The table below lists the formation energy and maximum zone-centre phonon frequency without LO shift of 15 crystals that contain lead, calculated with PET-MAD-S 1.6 in UPET.

| crystal | formation energy (eV/atom) | max. phonon at Γ, no LO shift (cm⁻¹) |
|---|---|---|
| ZnPbSe2 (P6_3mc) | −0.61 | 209 |
| Mg3PbF8 (Cmmm) | −3.33 | 469 |
| SnPbCl2F2 (P4mm) | −1.91 | 287 |
| GePb (zinc blende) | 0.23 | 189 |
| SiGe4Pb3 (P-43m) | 0.22 | 329 |
| Si5Ge4PbC2 (Pm) | 0.33 | 840 |
| Pb7Se5S2 (Immm) | −0.69 | 207 |
| HgPbS2 (R3m) | −0.35 | 273 |
| HgPb2Se3 (P-3m1) | −0.49 | 144 |
| ZnPb2Te3 (I-4m2) | −0.32 | 165 |
| Sn4PbTe3S2 (I4mm) | −0.34 | 234 |
| Pb4TeSe3 (Pm-3m) | −0.62 | 83 |
| InPb2N (Cmcm) | 0.38 | 304 |
| Zn4PbS5 (I-4m2) | −0.86 | 321 |
| Pb3SeS2 (Immm) | −0.70 | 200 |

In this table, the formation energy and the maximum zone-centre phonon frequency without LO shift showed no clear relation to each other. The highest formation energy in the table was found for InPb2N, at 0.38 eV/atom. The lowest formation energy was that of Mg3PbF8, at −3.33 eV/atom.